## Results for films with (100) faces that contain sulfur: mean nearest-neighbour distance and ionisation energy

The 12 films with (100) faces that contain sulfur in the following table were each treated with PBEsol in GPAW 26.7.0, and the table shows the calculated mean nearest-neighbour distance and ionisation energy.

```json
[
  {"crystal": "Zn2SeS(100)", "crystal structure": "Pmn2_1", "film": "5.8 Å", "mean nearest-neighbour distance (Å)": 2.2999, "ionisation energy (eV)": 6.055},
  {"crystal": "BPS4(100)", "crystal structure": "I-4", "film": "5.3 Å", "mean nearest-neighbour distance (Å)": 1.9275, "ionisation energy (eV)": 5.891},
  {"crystal": "CsTlP2S6(100)", "crystal structure": "Imm2", "film": "10.6 Å", "mean nearest-neighbour distance (Å)": 2.2859, "ionisation energy (eV)": 5.735},
  {"crystal": "Zn2CdSeS2(100)", "crystal structure": "I-4m2", "film": "5.9 Å", "mean nearest-neighbour distance (Å)": 2.3464, "ionisation energy (eV)": 5.714},
  {"crystal": "PdSeS(100)", "crystal structure": "Pca2_1", "film": "5.8 Å", "mean nearest-neighbour distance (Å)": 2.2795, "ionisation energy (eV)": 5.375},
  {"crystal": "In2CuPS2(100)", "crystal structure": "I-4m2", "film": "8.0 Å", "mean nearest-neighbour distance (Å)": 2.3813, "ionisation energy (eV)": 4.853},
  {"crystal": "KLiZnS2(100)", "crystal structure": "I-4m2", "film": "3.9 Å", "mean nearest-neighbour distance (Å)": 2.4144, "ionisation energy (eV)": 4.755},
  {"crystal": "RbAuS(100)", "crystal structure": "–", "film": "10 Å, Au at the surface", "mean nearest-neighbour distance (Å)": 2.6465, "ionisation energy (eV)": 4.217},
  {"crystal": "RbLiS(100)", "crystal structure": "P4/nmm", "film": "13.1 Å", "mean nearest-neighbour distance (Å)": 2.7042, "ionisation energy (eV)": 3.849},
  {"crystal": "BaCu2S2(100)", "crystal structure": "I4/mmm", "film": "7.7 Å", "mean nearest-neighbour distance (Å)": 2.4176, "ionisation energy (eV)": 3.770},
  {"crystal": "SrAgSF(100)", "crystal structure": "P4/nmm", "film": "6.1 Å", "mean nearest-neighbour distance (Å)": 2.4289, "ionisation energy (eV)": 3.710},
  {"crystal": "Cs2LiVS4(100)", "crystal structure": "Fddd", "film": "5.8 Å", "mean nearest-neighbour distance (Å)": 2.4632, "ionisation energy (eV)": 3.655}
]
```

- The mean nearest-neighbour distance and the ionisation energy broadly move in opposite directions. A crystal with a larger mean nearest-neighbour distance will usually have a lower ionisation energy, though not always.
- Compare Zn2SeS(100) with PdSeS(100): Zn2SeS(100) has the larger mean nearest-neighbour distance (2.2999 Å against 2.2795 Å) but the higher ionisation energy (6.055 eV against 5.375 eV).
- A further exception is RbAuS(100) compared with BaCu2S2(100): RbAuS(100) has the larger mean nearest-neighbour distance (2.6465 Å against 2.4176 Å), yet its ionisation energy is higher (4.217 eV against 3.770 eV).
- With a mean nearest-neighbour distance of 2.4144 Å, KLiZnS2(100) is very close to BaCu2S2(100) (2.4176 Å), but the ionisation energy differs markedly between the two (4.755 eV against 3.770 eV).
- Of the crystals in the table, RbLiS(100) has the largest mean nearest-neighbour distance (2.7042 Å) and BPS4(100) the smallest mean nearest-neighbour distance (1.9275 Å).